For 14 crystals of space group Pm-3m, the density and volume per atom were calculated with PBE using the unnamed code, and the results are collected in the table below. Mean atomic masses are included for reference. They are fixed by the composition and do not come from the calculations.

<table>
<tr><th>crystal</th><th>density (g/cm³)</th><th>volume per atom (Å³)</th><th>mean atomic mass (u)</th></tr>
<tr><td>CdI4</td><td>4.25</td><td>48.4</td><td>124.00</td></tr>
<tr><td>Na4Ru</td><td>2.01</td><td>31.9</td><td>38.61</td></tr>
<tr><td>TiGe4</td><td>4.74</td><td>23.7</td><td>67.68</td></tr>
<tr><td>Cd3Te5</td><td>6.79</td><td>29.8</td><td>121.90</td></tr>
<tr><td>Si4P</td><td>2.48</td><td>19.2</td><td>28.66</td></tr>
<tr><td>Cs4Sn</td><td>2.59</td><td>83.3</td><td>130.07</td></tr>
<tr><td>Ru3Sb5</td><td>8.68</td><td>21.8</td><td>114.00</td></tr>
<tr><td>K</td><td>0.81</td><td>80.1</td><td>39.10</td></tr>
<tr><td>NaZr4</td><td>5.14</td><td>25.0</td><td>77.58</td></tr>
<tr><td>Na3SF</td><td>2.26</td><td>17.7</td><td>24.01</td></tr>
<tr><td>Na4I</td><td>1.63</td><td>44.7</td><td>43.77</td></tr>
<tr><td>TiTa3N4</td><td>12.79</td><td>10.5</td><td>80.84</td></tr>
<tr><td>Ta3GaC3</td><td>12.36</td><td>12.5</td><td>92.66</td></tr>
<tr><td>Pt2H3</td><td>10.07</td><td>13.0</td><td>78.64</td></tr>
</table>

Of the crystals listed, Cs4Sn has the largest volume per atom, at 83.3 Å³, and TiTa3N4 the smallest volume per atom, at 10.5 Å³. The volume per atom and the density broadly move in opposite directions: entries whose volume per atom is larger mostly have a density that is lower. One departure from the trend involves Cd3Te5 and Na3SF. The volume per atom is 29.8 Å³ for Cd3Te5 and 17.7 Å³ for Na3SF, whereas the density is 6.79 g/cm³ and 2.26 g/cm³ respectively, so the density of Cd3Te5 is higher despite its larger volume per atom. Although Cd3Te5 has the larger volume per atom, it is the denser of the two because its atoms are heavier on average, 121.90 u against 24.01 u for Na3SF. Likewise, Cs4Sn has a larger volume per atom than Na4Ru (83.3 Å³ and 31.9 Å³ respectively), whereas its density, at 2.59 g/cm³, is higher than that of Na4Ru, at 2.01 g/cm³. The denser crystal is Cs4Sn, even though its volume per atom is larger than that of Na4Ru. This is because its atoms are heavier on average (130.07 u, compared with 38.61 u).